A comparison of maximum atomic spin moments across crystals that contain titanium

The following table lists 8 crystals that contain titanium together with their maximum atomic spin moments, values that were obtained from LDA calculations carried out in CP2K. The crystal structures used in these calculations had previously been relaxed with r2SCAN. The column of mean atomic masses stands apart from the rest, as these values follow from the formula rather than from the calculations.

```
crystal	structure	max. spin moment of an atom (μB)	mean atomic mass (u)
TiFePbBiO6	Imm2	4.014	62
La2TiNiO6	Fm-3m	1.498	48
Ti2CrN3	P-3m1	2.517	32
TiCoF6	P4/mmm	2.784	28
TiCoF6	Fm-3m	2.780	28
TiVO4	Pnc2	1.045	27
Ti3VO8	Cm	0.971	27
TiAlO3	R3c	1.031	25
```

On the whole, crystals with a larger maximum atomic spin moment also tend to have a higher mean atomic mass, although the tendency is not without exceptions. An exception can be seen in TiCoF6 (P4/mmm) compared with La2TiNiO6, since TiCoF6 (P4/mmm) has a larger maximum atomic spin moment (2.784 μB as opposed to 1.498 μB) but a lower mean atomic mass (28 u as opposed to 48 u). Within this set, TiFePbBiO6 has the largest maximum atomic spin moment, at 4.014 μB, whereas Ti3VO8 has the smallest maximum atomic spin moment, at 0.971 μB. For the 5 crystals that contain oxygen, the maximum atomic spin moment averages 1.712 μB, whereas for the remaining crystals it averages 2.694 μB.